The table lists the density of states near the Fermi level and work function of 6 films with (110) faces that contain platinum, calculated with PBE in VASP 6.6.1.

| crystal | crystal structure | film | DOS within 0.2 eV of the Fermi level (states/eV per atom) | work function (eV) |
|---|---|---|---|---|
| PdPt(110) | I4_1/amd | 8.4 Å | 2.15 | 5.14 |
| Pt3Ir(110) | P4/mmm | 5.9 Å | 1.62 | 5.58 |
| Pt4Ru(110) | I4/mmm | 5.9 Å | 1.57 | 5.47 |
| CoPt(110) | P4/mmm | 9.5 Å | 1.41 | 5.05 |
| PdPtSi2(110) | Pmc2_1 | 9.2 Å | 0.35 | 4.82 |
| Li2PtSb(110) | F-43m | 13.5 Å | 0.34 | 4.05 |

A tendency is seen for the density of states near the Fermi level to be higher where the work function is larger. Against this tendency, the density of states near the Fermi level of Pt3Ir(110) (1.62 states/eV per atom) is lower than that of PdPt(110) (2.15 states/eV per atom), even though the work function of Pt3Ir(110) (5.58 eV) is larger than that of PdPt(110) (5.14 eV). The work function ranges from 4.05 eV for Li2PtSb(110) to 5.58 eV for Pt3Ir(110).